### Calculated density and mean nearest-neighbour distance of crystals of space group R3m

For 15 crystals of space group R3m, the density and mean nearest-neighbour distance were calculated with PBEsol using the unnamed code, and the values are given below.

| crystal | density (g/cm³) | mean nearest-neighbour distance (Å) |
|---|---|---|
| Pt4Si3Ge | 12.96 | 2.492 |
| HfWSiC | 11.94 | 2.278 |
| Bi7Sb | 9.64 | 3.038 |
| BiFeO3 | 8.91 | 1.986 |
| SnPb3Te2Se2 | 7.92 | 3.073 |
| TiMoGe | 7.45 | 2.622 |
| TiMoN | 7.32 | 2.066 |
| RbYb2TlSe2S2 | 6.78 | 2.867 |
| ScIn3N4 | 6.11 | 2.129 |
| ScInCdO4 | 5.86 | 2.104 |
| Ga4B3Sb7 | 5.82 | 2.416 |
| Ga2In5Sb7 | 5.65 | 2.752 |
| ZnGaAsS | 4.78 | 2.368 |
| Al3GaCd4As4S4 | 4.53 | 2.397 |
| AlCdAsS | 4.35 | 2.396 |

The smallest mean nearest-neighbour distance was calculated for BiFeO3 and the largest for SnPb3Te2Se2, with values of 1.986 Å and 3.073 Å respectively. No consistent trend of the mean nearest-neighbour distance with the density could be identified in the table. The density is nearly the same for TiMoGe (7.45 g/cm³) and TiMoN (7.32 g/cm³), but the mean nearest-neighbour distance differs clearly: 2.622 Å against 2.066 Å.